### Crystals that contain gallium, band gap and effective hole mass

The numbers in this table are calculated, not measured: band gap and effective hole mass for 9 crystals that contain gallium, from PBEsol+D3 runs in SIESTA. The structures used here were relaxed with PBE first. For the mean atomic mass, the formula is all we need, so it isn't a result of the calculations.

```
crystal             band gap (eV)  mean atomic mass (u)  hole mass (mₑ)
Al3Ga2Sb5 (Cm)                0.6                    83           0.095
Sr6GaN5 (P6_3/mcm)            0.5                    55           2.361
AlGa2AsP2 (P3m1)              1.1                    51           0.179
Al3Ga2As2P3 (R3m)             1.2                    46           0.232
AlGa3P4 (Amm2)                1.4                    45           0.223
Al2Ga2P3N (Cm)                0.9                    38           0.299
AlGa3O6 (Cm)                  2.3                    33           3.323
Ca6GaN5 (P6_3/mcm)            0.9                    32           2.236
Al5GaN6 (P31m)                3.7                    24           0.633
```

The band gap of Al5GaN6 is largest in the table at 3.7 eV, while that of Sr6GaN5 is smallest at 0.5 eV. In most cases the crystal with the larger band gap has the lower mean atomic mass. AlGa3P4 and Ca6GaN5 don't fit this. The band gap of AlGa3P4 is larger (1.4 eV vs. 0.9 eV), but its mean atomic mass of 45 u is higher than the 32 u of Ca6GaN5.